## Crystals of space group R3c that contain oxygen: band gaps

We report calculated band gaps for 9 crystals of space group R3c that contain oxygen. Calculations used PBEsol in ABINIT 10.8.3. Input structures were relaxed with PBE in a separate step. Mean atomic mass is determined by the formula and was not computed.

| crystal | mean atomic mass (u) | band gap (eV) |
|---|---|---|
| LiTaO3 | 47.18 | 3.75 |
| LiNbO3 | 29.57 | 3.50 |
| ScBiO3 | 60.39 | 3.04 |
| GaBiO3 | 65.34 | 2.87 |
| NaNbO3 | 32.78 | 2.82 |
| ScInO3 | 41.55 | 2.63 |
| AlInO3 | 37.96 | 2.24 |
| AgNbO3 | 49.75 | 2.12 |
| GaInO3 | 46.51 | 1.42 |

Mean atomic mass varies independently of band gap across the listed crystals, as far as the table shows. Among the listed crystals, band gap is largest for LiTaO3 (3.75 eV) and smallest for GaInO3 (1.42 eV).